# Maximum zone-centre phonon frequency without LO shift, Young's modulus and Poisson's ratio of crystals that contain cadmium

This exercise uses 17 crystals that contain cadmium. Their maximum zone-centre phonon frequency without LO shift, Young's modulus and Poisson's ratio come from calculations with SevenNet-l3i5 in SevenNet.

```
crystal,"max. phonon at Γ, no LO shift (cm⁻¹)",Young's modulus (GPa),Poisson's ratio
NaEuCd2 (P4/mmm),115.16,21,0.273
CdHg4Te5 (Imm2),134.73,32,0.340
Cd5Te2SeS2 (R3m),252.70,37,0.351
CdHg4S5 (Imm2),266.25,39,0.371
Ba2CdHgO4 (P4/mmm),575.56,41,0.364
ZnCd5SeS5 (P2),275.54,44,0.365
ZnCdHgS3 (Imm2),281.28,46,0.363
MgZnCd2S4 (P3m1),345.37,48,0.356
BeCd2Se2S (I-4m2),477.34,52,0.344
ScCdGe (P6_3mc),187.70,52,0.375
BaSrCdP2 (Cmc2_1),238.26,53,0.282
ZnCd3F8 (Cmmm),442.94,65,0.367
ZnCdGeSnO6 (R3),611.87,110,0.372
ZnCdGe2O6 (R3),648.24,110,0.333
MgCdW2O8 (P2),838.02,128,0.326
Mg2ZnCdO4 (R3m),571.86,173,0.308
CdAl2O4 (Imma),700.50,200,0.321
```

The maximum zone-centre phonon frequency without LO shift ranges from 115.16 cm⁻¹ for NaEuCd2 to 838.02 cm⁻¹ for MgCdW2O8. Crystals with a higher Young's modulus mostly have a higher maximum zone-centre phonon frequency without LO shift as well. Not every pair follows the trend. Take BaSrCdP2 and Ba2CdHgO4, with a Young's modulus of 53 GPa and 41 GPa. The maximum zone-centre phonon frequency without LO shift values are 238.26 cm⁻¹ and 575.56 cm⁻¹. So the maximum zone-centre phonon frequency without LO shift of BaSrCdP2 is lower, against the trend. Now group the crystals. Those that contain oxygen number 6. Their maximum zone-centre phonon frequency without LO shift averages 657.67 cm⁻¹, against 274.30 cm⁻¹ for the others.